All values in this table were calculated with rVV10, using VASP. It covers the electron affinity, ionisation energy and band gap of 7 films with (100) faces. Before these calculations, all structures were relaxed with r2SCAN.

\begin{tabular}{lrrrrr}
\hline
crystal & crystal structure & film & electron affinity (eV) & ionisation energy (eV) & band gap (eV) \\
\hline
SrBrF(100) & P4/nmm & 10.4 Å & 2.0 & 5.84 & 3.9 \\
Si3Sn(100) & Pmn2\_1 & 8.1 Å, H-capped & 3.6 & 4.82 & 1.2 \\
Ba2SnPbO6(100) & I4/m & 11.8 Å & 5.8 & 6.05 & 0.2 \\
YSc4N5(100) & C2/m & 18.6 Å & 3.7 & 4.08 & 0.3 \\
Zn3TeSeS(100) & Imm2 & 4.0 Å & 3.5 & 5.26 & 1.7 \\
Ag3PSe4(100) & Pmn2\_1 & 7.8 Å & 4.2 & 5.54 & 1.3 \\
AlGa2Sb3(100) & Imm2 & 4.3 Å & 4.0 & 4.97 & 1.0 \\
\hline
\end{tabular}

SrBrF(100) came out with the largest band gap, 3.9 eV. At the other end, Ba2SnPbO6(100) gave 0.2 eV. A larger electron affinity mostly went together with a smaller band gap. The trend did not hold for Ag3PSe4(100) compared with YSc4N5(100). Although Ag3PSe4(100) had the larger electron affinity (4.2 eV versus 3.7 eV), its band gap (1.3 eV) was larger than that of YSc4N5(100) (0.3 eV).